### Crystals of space group I-4 that contain phosphorus: lattice parameter a and band gap

Table contents: lattice parameter a and band gap of 6 crystals of space group I-4 that contain phosphorus, from LDA calculations performed with CP2K 2026.2.

\begin{tabular}{lrr}
\hline
crystal & a (Å) & band gap (eV) \\
\hline
MgCdPb2P4 & 5.90 & 0.2 \\
In4Sb2AsP & 6.21 & 0.0 \\
MgSi2GeP4 & 5.81 & 0.0 \\
Ga4Sb2PN & 5.53 & 0.3 \\
MgCdSi2P4 & 5.63 & 1.3 \\
Ga4BiSb2P & 5.94 & 0.0 \\
\hline
\end{tabular}

In most cases the band gap is smaller where the lattice parameter a is larger. Compared with MgSi2GeP4, MgCdPb2P4 has a larger lattice parameter a (5.90 Å against 5.81 Å), while its band gap is larger (0.2 eV against 0.0 eV).